**Calculated elastic constant C11, elastic constant C33 and mean nearest-neighbour distance of crystals of four elements**

The table reports elastic constant C11, elastic constant C33 and mean nearest-neighbour distance for 10 crystals of four elements. These values were not measured but calculated, with MACE-MPA-0 in MACE 0.3.16.

```
crystal,structure,C11 (GPa),C33 (GPa),mean nearest-neighbour distance (Å)
CaSc2SnO6,R3,257.40,213.78,2.0981
Zn4CdTeS4,R3m,81.09,112.32,2.4043
InCu3Au3Sn5,P3m1,87.62,110.57,2.7028
Ba3Ta2PbO9,P-3m1,184.91,161.29,2.1999
Ti2GeSnO6,P4/mmm,278.53,278.83,2.1139
AgPbBO4,I-4,116.61,60.43,1.6979
Hf4TiCN4,R3m,481.77,448.76,2.2376
ScAlIn2O6,P-6m2,248.20,257.12,2.0199
RbMnCuN2,P-4m2,114.15,88.23,2.1799
GaIn5As5P,P3m1,89.80,100.33,2.6211
```

- The highest elastic constant C11 in the table is found for Hf4TiCN4 (481.77 GPa), and the lowest elastic constant C11 for Zn4CdTeS4 (81.09 GPa).
- A broad positive relation between elastic constant C33 and elastic constant C11 is seen: the crystals with a higher elastic constant C33 mostly show a higher elastic constant C11.
- Counter to the trend, Zn4CdTeS4 shows an elastic constant C11 of 81.09 GPa, which is lower than the 116.61 GPa found for AgPbBO4, even though Zn4CdTeS4 has the higher elastic constant C33 (112.32 GPa against 60.43 GPa).